## Maximum shift of a host atom and defect formation energy for a set of point defects in crystals that contain phosphorus

The table lists maximum shift of a host atom and defect formation energy for 6 point defects in crystals that contain phosphorus. All values were calculated with LDA in Quantum ESPRESSO.

```
crystal    crystal structure                                            defect  max. shift of a host atom (Å)  defect formation energy (eV)
Al2Ga2PN3               Pmm2         N vacancy (site 2 of 3), cell of 31 atoms                           0.16                          4.14
Ga4P3N                  Amm2  Ga-on-P antisite (site 1 of 2), cell of 32 atoms                           0.11                          2.58
Ga2AsP                 P-4m2                 Cu interstitial, cell of 33 atoms                           0.07                          2.13
KSc3VP4                P-43m                       V vacancy, cell of 35 atoms                           0.17                          1.35
GaP                     R-3m                  O interstitial, cell of 29 atoms                           0.44                         −1.95
In4As3P                 Pmm2                  F interstitial, cell of 33 atoms                           0.20                         −2.48
```

A larger maximum shift of a host atom mostly goes with a lower defect formation energy here. Compare the N vacancy in Al2Ga2PN3 (maximum shift of a host atom 0.16 Å, defect formation energy 4.14 eV) with the Cu interstitial in Ga2AsP (maximum shift of a host atom 0.07 Å, defect formation energy 2.13 eV). The N vacancy in Al2Ga2PN3 has the larger maximum shift of a host atom, yet the higher defect formation energy. Of all entries, the O interstitial in GaP has the largest maximum shift of a host atom (0.44 Å) and the Cu interstitial in Ga2AsP the smallest (0.07 Å). The defects are neutral. Their energies are for atoms exchanged with the pure elements.